## Calculated values of refractive index at 589 nm with excitons and refractive index at 589 nm for crystals of three elements

The refractive index at 589 nm with excitons and refractive index at 589 nm shown in the table for 8 crystals of three elements are not measured but computed, using HSE06+BSE as implemented in VASP. It should be kept in mind that the geometries come from a prior relaxation with HSE06. Unlike the other columns, the mean atomic mass is not computed from the calculations. It is fixed by the formula alone.

```
crystal          structure  refractive index at 589 nm, with excitons  refractive index at 589 nm  mean atomic mass (u)
Ba2SnO4             I4/mmm                                        2.1                       2.133                    65
SrSnO3              I4/mcm                                        2.0                       2.039                    51
LaAlO3    cubic perovskite                                        2.2                       2.114                    43
KNbO3                  R3m                                        2.3                       2.348                    36
Sc2Ge2O7              C2/m                                        2.0                       2.004                    32
Mg2PN3              Cmc2_1                                        2.1                       2.107                    20
MgSiO3                 R-3                                        1.8                       1.790                    20
ScB3N4               P-43m                                        2.5                       2.473                    17
```

If we order the crystals by refractive index at 589 nm, we see that those with a higher refractive index at 589 nm mostly also have a higher refractive index at 589 nm with excitons, though not in every case. Ba2SnO4 and LaAlO3 run against this tendency. Ba2SnO4 has the higher refractive index at 589 nm (2.133 against 2.114), while its refractive index at 589 nm with excitons of 2.1 is lower than the 2.2 of LaAlO3. ScB3N4 stands out with a refractive index at 589 nm of 2.473, the highest in the table, while the refractive index at 589 nm of MgSiO3, at 1.790, is the lowest.